## Electron affinity and minimum direct gap across a set of films that contain indium

Here are 14 films that contain indium with their electron affinity and minimum direct gap. Every value comes from an optB88-vdW calculation in SIESTA 5.4.2. We used structures already relaxed with PBEsol and did not relax them again.

\begin{tabular}{lrrrr}
\hline
crystal & crystal structure & film & electron affinity (eV) & minimum direct gap (eV) \\
\hline
GaIn2P3(11-20) & P3m1 & 6.1 Å & 4.7 & 0.83 \\
AlGa3In2N6(10-10) & P31m & 14.8 Å & 4.2 & 1.33 \\
AlGa2In2P5(010) & Imm2 & 4.0 Å & 3.7 & 1.70 \\
VInC2(10-10) & P6\_3mc & 5.9 Å & 4.7 & 0.54 \\
GaInSbAs(11-20) & P3m1 & 6.5 Å & 4.4 & 1.06 \\
GaIn4P5(100) & Imm2 & 6.1 Å & 4.7 & 0.79 \\
GaIn3N4(010) & Cm & 5.2 Å & 4.8 & 0.48 \\
InBiS3(010) & P2\_1/m & 7.7 Å & 4.0 & 1.89 \\
Ga2InAs3(11-20) & P3m1 & 6.2 Å & 4.7 & 0.74 \\
InN(110) & zinc blende & 5.3 Å & 4.6 & 0.81 \\
Al2InB3N6(11-20) & – & 9 Å, In at the surface & 3.6 & 0.87 \\
InAgO2(11-20) & R-3m & 6.6 Å & 4.8 & 0.61 \\
GaInSbP(11-20) & R3m & 8.4 Å & 3.9 & 1.01 \\
GaIn2As3(11-20) & P3m1 & 6.3 Å & 4.6 & 0.80 \\
\hline
\end{tabular}

Minimum direct gap and electron affinity roughly move against each other: where the minimum direct gap is larger, the electron affinity is mostly smaller. Take AlGa3In2N6(10-10) and Al2InB3N6(11-20): the minimum direct gap is larger for AlGa3In2N6(10-10) (1.33 eV against 0.87 eV), but the electron affinity is larger (4.2 eV against 3.6 eV). GaIn2P3(11-20) and GaIn2As3(11-20) likewise go against the tendency. Although GaIn2P3(11-20) has a larger minimum direct gap than GaIn2As3(11-20) (0.83 eV and 0.80 eV), the electron affinity of GaIn2P3(11-20) is larger (4.7 eV and 4.6 eV). Averaged over the 3 crystals that contain aluminium, the electron affinity is 3.8 eV, against 4.5 eV for the rest.